Table of maximum gap near the Fermi level and maximum shift of a host atom for point defects in crystals that contain nitrogen

Listed below are 8 point defects in crystals that contain nitrogen with their maximum gap near the Fermi level and maximum shift of a host atom. All values were computed with GFN1-xTB using tblite.

| crystal | crystal structure | defect | max. gap near the Fermi level (eV) | max. shift of a host atom (Å) |
|---|---|---|---|---|
| Si4GeSnN8 | R3m | N vacancy (next to 3 Si and 1 Sn), cell of 27 atoms | 0.63 | 0.58 |
| BN | P-6m2 | O interstitial, cell of 37 atoms | 3.74 | 0.22 |
| AlB5N6 | Cm | O interstitial, cell of 37 atoms | 1.62 | 0.88 |
| B2PN | P-4m2 | P vacancy, cell of 31 atoms | 2.37 | 0.48 |
| Si5SnN8 | R-3m | O interstitial, cell of 29 atoms | 1.63 | 0.51 |
| AlB7N8 | Cm | Li interstitial, cell of 49 atoms | 2.73 | 0.21 |
| ZrSi5N8 | I-4 | Zr-on-Si antisite (site 2 of 2), cell of 28 atoms | 1.57 | 0.24 |
| Si2GeN4 | Imma | Si vacancy (6-fold site), cell of 27 atoms | 1.09 | 0.68 |

Where the maximum gap near the Fermi level is larger, the maximum shift of a host atom is mostly smaller. Compare the O interstitial in AlB5N6 and the N vacancy in Si4GeSnN8. The maximum gap near the Fermi level is larger for the O interstitial in AlB5N6 (1.62 eV) than for the N vacancy in Si4GeSnN8 (0.63 eV), while the maximum shift of a host atom is larger for the O interstitial in AlB5N6 (0.88 Å) than for the N vacancy in Si4GeSnN8 (0.58 Å).

Crystals that contain boron, 4 in number, show a mean maximum gap near the Fermi level of 2.62 eV, while the others show 1.23 eV. The maximum gap near the Fermi level hardly separates the O interstitial in AlB5N6 (1.62 eV) from the O interstitial in Si5SnN8 (1.63 eV). Their maximum shifts of a host atom, 0.88 Å and 0.51 Å, differ distinctly.